### Crystals that contain manganese: net spin moment per atom and density of states near the Fermi level

The table lists net spin moment per atom and density of states near the Fermi level for 12 crystals that contain manganese, calculated with PBEsol in FLEUR MaX-R8.1. Unlike the other values, the mean atomic mass is not computed. It is derived from the formula.

| crystal | structure | mean atomic mass (u) | net moment per atom (μB) | DOS within 0.2 eV of the Fermi level (states/eV per atom) |
|---|---|---|---|---|
| MnS2 | Pnnm | 40 | 0.000 | 0.27 |
| Mn3Zn | I4/mmm | 58 | 0.538 | 0.91 |
| MnCoNi6 | R-3m | 58 | 0.998 | 1.35 |
| TaMnB2 | Amm2 | 64 | 0.413 | 0.54 |
| MnAs | NiAs type | 65 | 1.242 | 0.71 |
| Mn3Fe3Sn2 | P-6m2 | 71 | 1.389 | 0.78 |
| Mn4Co3Pt | P4/mmm | 74 | 2.107 | 0.76 |
| Mn2GaNi4Pb | R-3m | 78 | 1.011 | 0.58 |
| Mn3Ni2Pt | Cmmm | 80 | 2.150 | 0.65 |
| MnAg | CsCl type | 81 | 2.021 | 0.65 |
| MnGaNiPt | F-43m | 95 | 1.025 | 0.62 |
| Mn2PdPt | Pmmm | 103 | 2.176 | 0.46 |

Mean atomic mass and net spin moment per atom tend to rise together: where mean atomic mass is higher, net spin moment per atom is mostly larger. Against the tendency: mean atomic mass 95 u for MnGaNiPt and 74 u for Mn4Co3Pt, net spin moment per atom 1.025 μB and 2.107 μB. The net spin moment per atom of MnGaNiPt is thus smaller despite its higher mean atomic mass. The same departure occurs for Mn2GaNi4Pb relative to MnAs: with mean atomic mass at 78 u against 65 u, the net spin moment per atom of Mn2GaNi4Pb is smaller, at 1.011 μB against 1.242 μB. Net spin moment per atom ranges from 0.000 μB for MnS2 to 2.176 μB for Mn2PdPt. The mean net spin moment per atom is 1.865 μB among the 4 crystals that contain platinum and 0.952 μB among the others.